Table of calculated change in volume per atom and distance to the site's neighbours for point defects in crystals that contain germanium

Calculations with PET-OMat-S in UPET were carried out for 10 point defects in crystals that contain germanium. The table gives the resulting change in volume per atom and distance to the site's neighbours.

| crystal | crystal structure | defect | change in volume (%) | mean distance to neighbours (Å) |
|---|---|---|---|---|
| Si3Ge2C | Cm | 25% As | 0.3 | 2.42 |
| SiGe2Sn | P3m1 | 12.5% Bi | 1.2 | 2.76 |
| SiGeO4 | C222_1 | Al-doped, cell of 24 atoms | 2.9 | 1.75 |
| SiGe | R3m | 12.5% P, +0.5% biaxial strain in the (0001) plane | -0.2 | 2.41 |
| Si3Ge2SnN8 | Pm | 12.5% C | 2.7 | 1.85 |
| CdGeN2 | P3m1 | 12.5% C | 0.3 | 1.86 |
| SiGe3 | P-6m2 | 16.7% In | 5.2 | 2.67 |
| Sc2GeTe4 | I-4m2 | Ga-doped, cell of 35 atoms | 0.6 | 3.01 |
| Si5Ge3 | P-43m | 20% Sb | 9.2 | 2.65 |
| Si7Ge4C3 | R3m | 8.33% P | -0.9 | 2.27 |

Of the crystals in the table, Si5Ge3 with 20% Sb has the largest change in volume per atom at 9.2 %, and Si7Ge4C3 with 8.33% P the smallest at -0.9 %. Sorting the crystals by distance to the site's neighbours does not bring out any consistent trend in the change in volume per atom.